Listed here are 9 crystals of four elements together with their maximum zone-centre phonon frequency without LO shift, elastic constant C11 and Young's modulus, each obtained from a PET-OMAD-S calculation in UPET 0.3.1.

| crystal | structure | max. phonon at Γ, no LO shift (cm⁻¹) | C11 (GPa) | Young's modulus (GPa) |
|---|---|---|---|---|
| Sr2AlCdHg4 | R-3m | 136.44 | 51.7 | 19.38 |
| Pb8TeSeS6 | R-3m | 214.65 | 84.5 | 65.11 |
| Al5SbAs2P2 | I-4m2 | 418.17 | 119.8 | 89.61 |
| Y3Sc2InAs6 | P3m1 | 264.76 | 136.5 | 104.39 |
| Zr4AlInN2 | P-6m2 | 531.69 | 233.6 | 200.12 |
| HfTaVC2 | R3m | 665.91 | 396.9 | 323.54 |
| Zr2HfNbN4 | P-6m2 | 638.22 | 446.4 | 357.45 |
| Zr2HfTaN4 | P3m1 | 654.20 | 460.1 | 366.16 |
| ZrTa4WC6 | P3m1 | 707.10 | 499.6 | 402.23 |

Of the crystals in the table, ZrTa4WC6 has the highest Young's modulus, at 402.23 GPa, and Sr2AlCdHg4 has the lowest, at 19.38 GPa. Every crystal holds the same place in the table when it is sorted by elastic constant C11 as when it is sorted by Young's modulus. Taking only the 3 crystals that contain tantalum, the Young's modulus averages 363.98 GPa, whereas the others average 139.34 GPa.